**Crystals that contain antimony: formation energy and volume per atom**

Calculations with PBEsol in the unnamed plane-wave code gave the formation energy and volume per atom of 8 crystals that contain antimony, which are collected in the table. Mean atomic masses follow from the formulas alone and are not part of the computed results.

```
crystal              mean atomic mass (u)  formation energy (eV/atom)  volume per atom (Å³)
ZrTi3Co4Sb4 (P-43m)                 79.80                     −0.7290                16.892
AlGa3Sb4 (R3m)                      90.40                     −0.1212                28.698
AlGa4InSb6 (R3)                     95.94                     −0.0957                29.582
In5SbAs2P2 (Imm2)                   90.77                     −0.1515                28.223
Mn3Au2PtSb3 (P3m1)                 124.35                     −0.0173                20.684
Ga2InSb2As (P3m1)                   95.45                     −0.0968                28.569
In2AuSb3 (Cc)                      131.98                      0.0522                32.547
GaSb (rock salt)                    95.74                      0.0283                23.125
```

In general, the formation energy is higher where the mean atomic mass is higher. Against the tendency, AlGa4InSb6 shows a higher mean atomic mass than GaSb (95.94 u against 95.74 u) together with a lower formation energy (−0.0957 eV/atom against 0.0283 eV/atom). Among these crystals the formation energy is highest for In2AuSb3 (0.0522 eV/atom) and lowest for ZrTi3Co4Sb4 (−0.7290 eV/atom).